For 16 crystals of space group F-43m that contain molybdenum, the elastic constant C12 and formation energy were calculated with PET-OMat-S using UPET, and the results are collected in the following table.

```
crystal   C12 (GPa)  formation energy (eV/atom)
TiVIrMo      129.20                      -0.525
TiAlCoMo     140.75                      -0.017
TiIrWMo      176.38                      -0.328
Co4WMo       134.55                       0.022
NiCuRuMo     244.49                       0.158
ScTaMo4      164.14                      -0.025
ErNbMo4      151.34                       0.061
AlCo4Mo      164.82                      -0.068
CoCuAgMo     101.19                       0.415
TiTaAlMo     152.37                      -0.218
TiTaIrMo     137.41                      -0.575
TiCu4Mo      109.59                       0.131
TiCoPtMo     175.86                      -0.253
ZrTiIrMo     126.46                      -0.541
TiNi4Mo      144.81                      -0.149
LuNbMo4      155.51                       0.025
```

Comparing elastic constant C12 with formation energy across the table reveals no clear pattern. Of all the entries, NiCuRuMo reaches the highest elastic constant C12 and CoCuAgMo the lowest elastic constant C12, at 244.49 GPa and 101.19 GPa respectively.